# Table of elastic constant C33 and transverse speed of sound for crystals that contain cadmium

Below are calculated values of elastic constant C33 and transverse speed of sound for 20 crystals that contain cadmium. The calculations used PET-OMat-S in UPET.

| crystal | structure | C33 (GPa) | transverse speed of sound (km/s) |
|---|---|---|---|
| CdCoIrSi | P4mm | 223.71 | 2.5 |
| CdSnN2 | P-4m2 | 167.93 | 2.8 |
| ZnCd2CuO4 | P3m1 | 152.36 | 1.8 |
| Al4CdPt | R-3m | 118.94 | 2.1 |
| MgZn2CdS4 | P3m1 | 112.78 | 2.5 |
| Cd3SeS2 | P-3m1 | 108.35 | 2.3 |
| ZnCdSeS | P3m1 | 104.57 | 2.1 |
| CdNiSn2 | P-3m1 | 101.09 | 1.9 |
| Cd4SnSe5 | I4/mmm | 100.68 | 2.0 |
| MgZnCd2S4 | P3m1 | 97.30 | 2.3 |
| ZnCd3SeS3 | P3m1 | 92.91 | 2.0 |
| Mg3Cd3SeS5 | P3m1 | 86.91 | 2.2 |
| Cd4TeSe2S | P3m1 | 73.67 | 1.7 |
| HgCdSe2 | P3m1 | 72.00 | 1.5 |
| ZnCd2Hg3Te6 | P3m1 | 63.19 | 1.5 |
| MgZnCd2Se4 | I-4 | 61.90 | 2.0 |
| MgCd4Te4Se | R3m | 60.44 | 1.6 |
| CdPb2Te2Se | P-3m1 | 60.29 | 1.3 |
| Li2CdGeTe4 | I-42m | 33.36 | 1.6 |
| CdSnTeSe | P3m1 | 32.20 | 1.3 |

A higher transverse speed of sound usually goes with a higher elastic constant C33 here. This is a tendency, not a strict rule. MgZnCd2S4 and ZnCd2CuO4 do not fit the tendency. The transverse speed of sound is 2.3 km/s for MgZnCd2S4 and 1.8 km/s for ZnCd2CuO4. The elastic constant C33 is 97.30 GPa for MgZnCd2S4 and 152.36 GPa for ZnCd2CuO4, so the elastic constant C33 of MgZnCd2S4 is lower. Mg3Cd3SeS5 too goes against the tendency when set beside CdNiSn2. It has the higher transverse speed of sound of the two, 2.2 km/s compared with 1.9 km/s for CdNiSn2. Its elastic constant C33, 86.91 GPa, is lower than the 101.09 GPa found for CdNiSn2.